**Results for crystals of space group Pnma: band gap, mean nearest-neighbour distance, formation energy and density**

The table lists the band gap, mean nearest-neighbour distance, formation energy and density of 13 crystals of space group Pnma, calculated with rev-vdW-DF2 in VASP.

| crystal | band gap (eV) | mean nearest-neighbour distance (Å) | formation energy (eV/atom) | density (g/cm³) |
|---|---|---|---|---|
| SnSO4 | 3.8 | 1.63 | −1.53 | 4.342 |
| GeICl | 2.4 | 2.55 | −0.78 | 4.341 |
| FeAs | 0.0 | 2.32 | −0.25 | 8.152 |
| LaScO3 | 3.9 | 2.16 | −3.79 | 5.776 |
| SnTe | 0.0 | 2.98 | −0.28 | 6.366 |
| ScHO2 | 4.6 | 1.45 | −2.78 | 3.273 |
| As2Se3 | 0.5 | 2.50 | −0.10 | 5.284 |
| LiCoPO4 | 0.3 | 1.68 | −1.98 | 3.874 |
| Sb2S3 | 1.2 | 2.55 | −0.39 | 4.655 |
| PbICl | 2.6 | 3.10 | −1.14 | 6.786 |
| SnICl | 2.3 | 2.83 | −1.02 | 5.003 |
| PbF2 | 4.3 | 2.46 | −2.47 | 8.475 |
| WTeSe | 0.9 | 2.61 | −0.28 | 9.243 |

The band gap tended to be smaller where the formation energy was higher, with some exceptions. For GeICl and LiCoPO4, the relation was reversed: GeICl had the higher formation energy (−0.78 eV/atom, compared with −1.98 eV/atom), yet its band gap (2.4 eV) was larger than that of LiCoPO4 (0.3 eV). The 4 crystals that contain oxygen had a mean band gap of 3.1 eV, compared with 1.6 eV for the remainder.